Calculated maximum atomic spin moment and Poisson's ratio for crystals of two elements

The table below lists the maximum atomic spin moment and Poisson's ratio of 11 crystals of two elements, which I calculated with PBE in GPAW.

| crystal | structure | max. spin moment of an atom (μB) | Poisson's ratio |
|---|---|---|---|
| Ti3Ta | Fm-3m | 0.47 | 0.4280 |
| Fe3Pt | Cu3Au type | 2.72 | 0.4267 |
| MnSe | wurtzite | 4.29 | 0.3785 |
| VAg3 | Cu3Au type | 2.53 | 0.3641 |
| MnF2 | P4_2/mnm | 4.44 | 0.3622 |
| GaFe3 | Cu3Au type | 2.37 | 0.3477 |
| FePt3 | Cu3Au type | 3.18 | 0.3401 |
| Fe3Ge | Cu3Au type | 2.16 | 0.3257 |
| Co3Ag | Cu3Au type | 1.79 | 0.3003 |
| MnS | R-3m | 4.04 | 0.2784 |
| MnTe | rock salt | 4.02 | 0.2405 |

Ti3Ta has the highest Poisson's ratio in the table, 0.4280, and MnTe has the lowest Poisson's ratio, 0.2405. I see no clear relation between maximum atomic spin moment and Poisson's ratio in this table.